## Crystals of three elements and their volume per atom and Fermi velocity

The table below gives the volume per atom and Fermi velocity of 8 crystals of three elements. All values come from LAK calculations carried out in VASP.

\begin{tabular}{lrrr}
\hline
crystal & structure & volume per atom (Å³) & mean Fermi velocity (×10⁵ m/s) \\
\hline
MgAuN & half-Heusler & 14.7 & 2.9 \\
TaCo2Ru & P4/mmm & 13.2 & 3.4 \\
TaSiC2 & P-4m2 & 12.5 & 4.1 \\
TaNiSi & half-Heusler & 15.3 & 4.1 \\
GaAuRe2 & P4/mmm & 15.5 & 4.6 \\
InBiN2 & P4/mmm & 15.4 & 6.9 \\
HfTaC2 & P4/mmm & 11.9 & 8.9 \\
Li2CuGe & F-43m & 13.3 & 9.7 \\
\hline
\end{tabular}

The volume per atom spans a range from 11.9 Å³ for HfTaC2 to 15.5 Å³ for GaAuRe2. Knowing the Fermi velocity of a crystal in this table tells little about its volume per atom.